## Calculated density of states near the Fermi level and Fermi velocity of crystals that contain nickel

Listed below are 9 crystals that contain nickel with their density of states near the Fermi level and Fermi velocity, as obtained from LDA calculations in FLEUR. The crystal structures were relaxed beforehand with PBE. Mean atomic mass: obtained from the formula, not computed.

| crystal | structure | mean atomic mass (u) | DOS within 0.2 eV of the Fermi level (states/eV per atom) | mean Fermi velocity (×10⁵ m/s) |
|---|---|---|---|---|
| NiIrSi | half-Heusler | 93 | 0.87 | 3.444 |
| Ni2SiGe | Pmm2 | 55 | 0.32 | 5.740 |
| NiPt | R-3m | 127 | 1.66 | 3.089 |
| TiNiWMo | F-43m | 97 | 1.27 | 2.596 |
| AlNi | CsCl type | 43 | 0.42 | 7.349 |
| AlFeNiRu | F-43m | 61 | 0.95 | 2.177 |
| NiPt | WC type | 127 | 1.86 | 2.377 |
| FeNi | C2/m | 57 | 1.04 | 2.468 |
| Ni2AuIr | Pmmm | 127 | 1.63 | 1.883 |

Across the table, the density of states near the Fermi level ranges from 0.32 states/eV per atom for Ni2SiGe to 1.86 states/eV per atom for NiPt (WC type). Crystals with a higher density of states near the Fermi level tend to have a higher mean atomic mass. Against the trend, FeNi, although its density of states near the Fermi level (1.04 states/eV per atom) is higher than that of NiIrSi (0.87 states/eV per atom), has a mean atomic mass of 57 u, which is lower than the 93 u of NiIrSi.